### Calculated densities of states near the Fermi level of crystals of space group R-3m

The following table gives 15 crystals of space group R-3m together with their densities of states near the Fermi level, as obtained from PW91 calculations run in GPAW. The structures themselves come from an earlier relaxation with PBEsol, not from the method used for the properties. The column with the mean atomic mass follows from the formula alone, not from the calculations.

```
crystal,DOS within 0.2 eV of the Fermi level (states/eV per atom),mean atomic mass (u)
Cd2TeSe,0.31,107.8
MgSiAs2,0.41,50.6
In2SbCl,0.48,96.7
Ni4CuAuSn2,0.50,91.6
AlNi2Cu4Pt,0.50,74.2
Hg2TeS,0.51,140.2
LiTiO2,0.53,21.7
LiVO2,0.54,22.5
NaTiO2,0.61,25.7
TiZn,0.72,56.6
CrFeIr4Ge2,0.87,127.7
CrFeRh4Ge2,0.90,83.1
CoCu,0.93,61.2
LiVTe2,0.95,78.3
Ru6GeAs,1.17,94.2
```

The density of states near the Fermi level and the mean atomic mass seem to vary independently in this set of crystals, with no clear pattern linking them. The mean density of states near the Fermi level is 0.98 states/eV per atom for the 3 crystals that contain germanium and 0.58 states/eV per atom for all other crystals in the table. Of all the crystals in the table, Ru6GeAs has the highest density of states near the Fermi level, at 1.17 states/eV per atom, and Cd2TeSe the lowest density of states near the Fermi level, at 0.31 states/eV per atom.